**Calculated values of electron affinity, ionisation energy, minimum direct gap and surface energy: films with (010) faces**

The following values of electron affinity, ionisation energy, minimum direct gap and surface energy for 11 films with (010) faces are calculated, not measured. The calculations used PBEsol as implemented in Quantum ESPRESSO.

```
crystal,crystal structure,film,electron affinity (eV),ionisation energy (eV),minimum direct gap (eV),surface energy (J/m²)
CsInTe3(010),P2_1/c,19.9 Å,3.2,4.283,1.084,0.10
ZnHg2Te2S(010),Imm2,8.8 Å,4.4,4.859,0.478,0.21
Mg4ZnO5(010),Immm,4.2 Å,2.4,5.073,2.686,0.95
Al2In3As2P3(010),Cm,6.1 Å,4.8,5.261,0.773,0.76
MgZnO2(010),Pmmn,4.2 Å,3.1,5.276,2.302,0.87
Li2AgCl3(010),Immm,13.1 Å,2.9,5.642,2.852,0.17
Mg4TeSe3(010),Cm,4.3 Å,3.2,6.198,2.978,0.38
TaAlO4(010),C2/c,5.0 Å,3.7,6.784,3.388,1.74
ZrO2(010),Pnma,3.4 Å,2.9,7.211,4.462,1.00
HfGeO4(010),P2_1/m,7.8 Å,3.4,7.344,3.976,0.55
ZrTiO4(010),P2_1/m,3.6 Å,4.2,7.765,3.751,0.56
```

Of the crystals listed, ZrO2(010) has the largest minimum direct gap (4.462 eV) and ZnHg2Te2S(010) the smallest (0.478 eV). There is a broad tendency for the minimum direct gap and the ionisation energy to rise together, with some exceptions. ZrO2(010) and ZrTiO4(010) run against this trend. The minimum direct gap of ZrO2(010) is larger (4.462 eV versus 3.751 eV), while its ionisation energy is lower (7.211 eV versus 7.765 eV).